What follows is a table of 7 crystals of space group P3m1 that contain carbon. For each, the mean nearest-neighbour distance, maximum zone-centre phonon frequency without LO shift and minimum optical phonon frequency come from calculations with PBE, carried out in Quantum ESPRESSO 7.5.

```
crystal   mean nearest-neighbour distance (Å)  max. phonon at Γ, no LO shift (cm⁻¹)  min. optical phonon at Γ (cm⁻¹)
Zr3Si5C8                                1.955                                   861                              -26
ZrSi5C6                                 1.923                                   902                               18
Si5SnC6                                 1.907                                   912                               93
Si3SnC4                                 1.917                                   880                              115
SiPbC2                                  1.986                                   778                              138
MoSiC2                                  1.939                                   761                              157
CaBe2CS                                 2.031                                   841                              175
```

- The mean nearest-neighbour distance ranges from 1.907 Å for Si5SnC6 up to 2.031 Å for CaBe2CS.
- On the whole, the maximum zone-centre phonon frequency without LO shift and the mean nearest-neighbour distance move in opposite directions: where the maximum zone-centre phonon frequency without LO shift is higher, the mean nearest-neighbour distance is usually smaller.
- The tendency does not hold everywhere. Compared with MoSiC2, CaBe2CS has a higher maximum zone-centre phonon frequency without LO shift (841 cm⁻¹ against 761 cm⁻¹) but a larger mean nearest-neighbour distance (2.031 Å against 1.939 Å).

If any phonon frequency in the table is negative, the structure has an imaginary mode. That is enough to say that the crystal is not stable in this form.